Table of formation energy, density and minimum optical phonon frequency for crystals that contain hafnium

What follows is a table of formation energy, density and minimum optical phonon frequency for 8 crystals that contain hafnium, computed with PBEsol in the unnamed plane-wave code. The mean atomic mass is fixed by the formula, so it is not something the calculations produced.

```
crystal            mean atomic mass (u)  formation energy (eV/atom)  density (g/cm³)  min. optical phonon at Γ (cm⁻¹)
HfNb2 (P-3m1)                       121                       0.079           10.813                               34
HfNb2C (P6_3/mmc)                    94                      -0.336            9.910                              -59
Hf2AlSi2 (Immm)                      88                      -0.702            8.907                               92
ZrHfSiN3 (I4mm)                      57                      -1.197            8.886                             -378
Hf2Nb2CN3 (P4mm)                     75                      -1.393           11.131                              113
ZrHf2N4 (R3m)                        72                      -1.671            9.097                               64
Zr2HfN3 (I4/mmm)                     67                      -1.920            9.561                              145
Sr2HfTiO6 (I4/m)                     50                      -3.329            6.549                              -28
```

Of the crystals in the table, HfNb2 has the highest formation energy (0.079 eV/atom) and Sr2HfTiO6 the lowest formation energy (-3.329 eV/atom). As a rough guide, the crystals whose formation energy is higher are mostly also the ones whose mean atomic mass is higher. Compare ZrHfSiN3 with ZrHf2N4: the formation energy is -1.197 eV/atom for ZrHfSiN3 and -1.671 eV/atom for ZrHf2N4, so ZrHfSiN3 has the higher formation energy. Even so, its mean atomic mass of 57 u is lower than the 72 u of ZrHf2N4. Averaged over the 3 crystals that contain niobium, the formation energy is -0.550 eV/atom. For the remaining crystals the mean is -1.764 eV/atom.

One point about the table: the negative entries are imaginary frequencies, written with a minus sign. If any are present, the structure is not stable in its current form.